The following table covers 10 films with (110) faces and gives their surface energy and mean nearest-neighbour distance as calculated with PET-MAD-S 1.6 in UPET 0.3.1.

```json
[
  {"crystal": "Rb2BrCl(110)", "crystal structure": "P4/mmm", "film": "14.5 Å", "surface energy (J/m²)": 0.203, "mean nearest-neighbour distance (Å)": 3.42},
  {"crystal": "PbSe(110)", "crystal structure": "rock salt", "film": "4.4 Å", "surface energy (J/m²)": 0.221, "mean nearest-neighbour distance (Å)": 2.83},
  {"crystal": "ZnS(110)", "crystal structure": "zinc blende", "film": "3.8 Å", "surface energy (J/m²)": 0.455, "mean nearest-neighbour distance (Å)": 2.25},
  {"crystal": "HfSnS4(110)", "crystal structure": "Imma", "film": "7.7 Å", "surface energy (J/m²)": 0.521, "mean nearest-neighbour distance (Å)": 2.49},
  {"crystal": "MgF2(110)", "crystal structure": "rutile", "film": "13.1 Å", "surface energy (J/m²)": 0.771, "mean nearest-neighbour distance (Å)": 1.95},
  {"crystal": "LaBi(110)", "crystal structure": "rock salt", "film": "7.1 Å", "surface energy (J/m²)": 1.004, "mean nearest-neighbour distance (Å)": 3.26},
  {"crystal": "CdCu2(110)", "crystal structure": "I4/mmm", "film": "10.9 Å", "surface energy (J/m²)": 1.166, "mean nearest-neighbour distance (Å)": 2.53},
  {"crystal": "CoSbO4(110)", "crystal structure": "Imma", "film": "8.4 Å", "surface energy (J/m²)": 1.227, "mean nearest-neighbour distance (Å)": 1.90},
  {"crystal": "Ga2O3(110)", "crystal structure": "C2/m", "film": "6.0 Å", "surface energy (J/m²)": 1.334, "mean nearest-neighbour distance (Å)": 1.83},
  {"crystal": "Al2O3(110)", "crystal structure": "C2/m", "film": "5.7 Å", "surface energy (J/m²)": 1.710, "mean nearest-neighbour distance (Å)": 1.78}
]
```

- The surface energy and the mean nearest-neighbour distance mostly move in opposite directions across the table.
- LaBi(110) and ZnS(110) go the other way. LaBi(110) has the higher surface energy, 1.004 J/m² against 0.455 J/m², and still its mean nearest-neighbour distance is larger, 3.26 Å against 2.25 Å.
- Another exception involves CdCu2(110) and MgF2(110). CdCu2(110) shows the higher surface energy, 1.166 J/m² versus 0.771 J/m², but its mean nearest-neighbour distance of 2.53 Å is larger than the 1.95 Å of MgF2(110).
- Rb2BrCl(110) tops the table in mean nearest-neighbour distance with 3.42 Å. Al2O3(110) sits at the bottom with 1.78 Å.